Band gap and mean nearest-neighbour distance of crystals that contain bromine

Calculations with PBEsol in GPAW gave the band gap and mean nearest-neighbour distance of 8 crystals that contain bromine, which are collected in the table. Unlike the other columns, the mean atomic mass was not calculated but derived from the formula.

| crystal | structure | mean atomic mass (u) | band gap (eV) | mean nearest-neighbour distance (Å) |
|---|---|---|---|---|
| Cs5RbBr6 | P-3m1 | 102 | 4.29 | 3.562 |
| PbBr2 | P4_2/mnm | 122 | 2.34 | 2.998 |
| CsAg2Br3 | Cmcm | 98 | 2.07 | 2.828 |
| CsCdI2Br | Pmmm | 116 | 1.33 | 3.080 |
| Rb2InAgBr6 | Fm-3m | 87 | 0.00 | 2.920 |
| Cs2AgBiBr6 | P4/mmm | 106 | 0.00 | 3.030 |
| Na3SbAs2Br2 | Fmm2 | 63 | 0.00 | 2.785 |
| KTiPBr2 | P-6m2 | 56 | 0.00 | 2.621 |

Among these crystals the mean nearest-neighbour distance is largest for Cs5RbBr6 (3.562 Å) and smallest for KTiPBr2 (2.621 Å). As a tendency, the crystals whose mean nearest-neighbour distance is larger also show a higher mean atomic mass. One departure from this concerns Cs5RbBr6 and PbBr2. Although the mean nearest-neighbour distance of Cs5RbBr6 is larger, at 3.562 Å against 2.998 Å, its mean atomic mass is lower, at 102 u against 122 u. Band gaps from PBEsol generally come out smaller than experiment.